Density, volume per atom and formation energy across a set of crystals of three elements

The table summarizes vdW-DF results from SIESTA for the density, volume per atom and formation energy of 12 crystals of three elements. The mean atomic mass is included for reference. It follows from the formula and is not an outcome of the calculations.

| crystal | density (g/cm³) | volume per atom (Å³) | formation energy (eV/atom) | mean atomic mass (u) |
|---|---|---|---|---|
| HfSn3O8 (P-42m) | 7.4 | 12.383 | −1.995 | 55 |
| Nb4CN3 (Cmmm) | 7.8 | 11.363 | −1.056 | 53 |
| Ti4C3O (Cmmm) | 4.8 | 10.454 | −1.488 | 30 |
| NbAl3Ni2 (P4/mmm) | 5.7 | 14.159 | −0.524 | 49 |
| Mn2Cr2C (P4/mmm) | 6.9 | 10.904 | 0.119 | 45 |
| SiGeO4 (C2) | 3.0 | 15.406 | −2.249 | 27 |
| Zr3HfO8 (P-42m) | 6.7 | 11.912 | −3.630 | 48 |
| Ti2CN4 (P-3m1) | 3.5 | 11.036 | −1.082 | 23 |
| HfWO5 (Cc) | 8.1 | 12.992 | −2.887 | 63 |
| TaNbW2 (F-43m) | 15.3 | 17.394 | −0.072 | 160 |
| Li4GeS4 (Cmcm) | 2.1 | 20.102 | −1.205 | 25 |
| HfNbC2 (P4/mmm) | 10.0 | 12.221 | −0.887 | 74 |

The mean atomic mass does not follow the volume per atom in any clear way across this set. Of the crystals in the table, 5 contain carbon. Their mean volume per atom is 11.196 Å³, against 14.907 Å³ for the others.